For 6 point defects in crystals that contain zirconium, we calculated the defect formation energy, maximum atomic spin moment and gap between filled and empty levels with r2SCAN+rVV10, using the unnamed code. The results are collected in the table below.

```
crystal,crystal structure,defect,defect formation energy (eV),max. spin moment of an atom (μB),gap between filled and empty levels (eV)
ZrVF6,Fm-3m,"Zr-on-V antisite, cell of 32 atoms",1.1,2.18,0.00
ZrO2,P4_2/nmc,"Li interstitial, cell of 25 atoms",1.9,0.08,0.00
ZrTi3O8,P2/m,"O vacancy (site 2 of 4), cell of 47 atoms",5.3,0.25,0.04
ZrHfGe2O8,I-4,"Ge vacancy (site 1 of 2), cell of 23 atoms",11.4,0.76,1.17
ZrHf2Si4SnO16,Immm,"Si vacancy (site 2 of 2), cell of 23 atoms",13.3,1.00,0.35
ZrHfO4,I4_1/a,"Hf vacancy, cell of 23 atoms",17.4,0.74,0.67
```

The Hf vacancy in ZrHfO4 has the highest defect formation energy in the table, 17.4 eV, and the Zr-on-V antisite in ZrVF6 the lowest, 1.1 eV. The defect formation energy and the gap between filled and empty levels broadly follow each other in this table: where one is higher, the other is mostly larger. An example that does not fit is the Si vacancy in ZrHf2Si4SnO16, whose defect formation energy (13.3 eV) is higher than that of the Ge vacancy in ZrHfGe2O8 (11.4 eV), although its gap between filled and empty levels (0.35 eV) is smaller than that of the Ge vacancy in ZrHfGe2O8 (1.17 eV). The 3 crystals that contain hafnium have a mean defect formation energy of 14.0 eV, the others one of 2.8 eV.